## Films that contain phosphorus and their computed surface energy, net spin moment per atom, density of states near the Fermi level and work function

Using Quantum ESPRESSO 7.5 with PBEsol, the surface energy, net spin moment per atom, density of states near the Fermi level and work function were calculated for 8 films that contain phosphorus, and the table below presents them side by side.

```
crystal           crystal structure    film  surface energy (J/m²)  net moment per atom (μB)  DOS within 0.2 eV of the Fermi level (states/eV per atom)  work function (eV)
SrCo2P2(101)                 I4/mmm  10.6 Å                  1.307                      0.00                                                      0.622                4.45
Co2PBr(11-20)                 P-6m2   4.8 Å                  0.747                      0.34                                                      0.688                5.23
SrMn2P2(11-20)                P-3m1   7.5 Å                  1.192                      0.86                                                      0.694                3.36
Mn2CoNiP2(100)               Pmn2_1   5.1 Å                  2.282                      1.03                                                      0.706                4.66
MnP(001)                       Pnma   5.8 Å                  2.449                      0.95                                                      0.788                5.04
BaMn2P2(101)                 I4/mmm   3.6 Å                  1.369                      1.20                                                      0.896                4.01
Fe2Ni2AsP(11-20)               R-3m   5.6 Å                  1.599                      0.50                                                      0.939                4.57
FeCo2WP2(100)                Pmn2_1   7.2 Å                  2.650                      0.28                                                      1.025                4.89
```

BaMn2P2(101) stands out with a net spin moment per atom of 1.20 μB, the largest in the table, while the net spin moment per atom of SrCo2P2(101), at 0.00 μB, is the smallest. For this set of crystals, the density of states near the Fermi level and the net spin moment per atom vary largely independently of one another. Co2PBr(11-20) and SrMn2P2(11-20) have nearly the same density of states near the Fermi level, 0.688 states/eV per atom and 0.694 states/eV per atom, yet their net spin moment per atom differs clearly, at 0.34 μB and 0.86 μB respectively.